This table holds calculated change in volume per atom, density of states near the Fermi level and distance to the site's neighbours for 9 point defects in crystals that contain germanium. The calculations used PBE as implemented in the unnamed plane-wave code.

| crystal | crystal structure | defect | change in volume (%) | DOS within 0.4 eV of the Fermi level (states/eV per atom) | mean distance to neighbours (Å) |
|---|---|---|---|---|---|
| TaSi3Ge2C2 | Pm | 25% B | 7.10 | 0.3 | 1.950 |
| Si2GeC | P3m1 | B-doped, cell of 48 atoms | 1.00 | 0.2 | 2.077 |
| Si3Ge3Sn2C2 | Cm | B-doped, cell of 30 atoms | 0.54 | 0.1 | 1.979 |
| GePb3C2 | P3m1 | 25% B | 0.28 | 0.3 | 2.378 |
| Ti2SiGe | Pmmm | Ga-doped, −1.2% biaxial strain in the (100) plane, cell of 32 atoms | 0.23 | 0.7 | 2.781 |
| Pt2SiGe | Pmc2_1 | Ga-doped, cell of 32 atoms | 0.15 | 0.3 | 2.741 |
| SiGe | Iba2 | Al-doped, cell of 32 atoms | 0.03 | 0.1 | 2.488 |
| NiGe | Pnma | Al-doped, cell of 32 atoms | -0.29 | 0.3 | 2.466 |
| Pd4Pt2Si2Ge | Amm2 | Ni-doped, cell of 36 atoms | -1.43 | 0.2 | 2.405 |

For TaSi3Ge2C2 with 25% B the change in volume per atom is 7.10 %, the largest change in volume per atom listed. For Ni-doped Pd4Pt2Si2Ge it is -1.43 %, the smallest change in volume per atom listed. In most cases, the change in volume per atom is smaller where the distance to the site's neighbours is larger. Ga-doped Ti2SiGe runs against this: its distance to the site's neighbours is larger than that of Ni-doped Pd4Pt2Si2Ge (2.781 Å against 2.405 Å), yet its change in volume per atom is larger (0.23 % against -1.43 %). Likewise, Ga-doped Pt2SiGe has a larger distance to the site's neighbours than Al-doped NiGe (2.741 Å, 2.466 Å), and still its change in volume per atom of 0.15 % is larger than the -0.29 % found for Al-doped NiGe. TaSi3Ge2C2 with 25% B (1.950 Å) and B-doped Si3Ge3Sn2C2 (1.979 Å) match in distance to the site's neighbours. Their change in volume per atom differs: 7.10 % for TaSi3Ge2C2 with 25% B, 0.54 % for B-doped Si3Ge3Sn2C2. The 4 crystals that contain carbon have a mean change in volume per atom of 2.23 %, the others one of -0.26 %.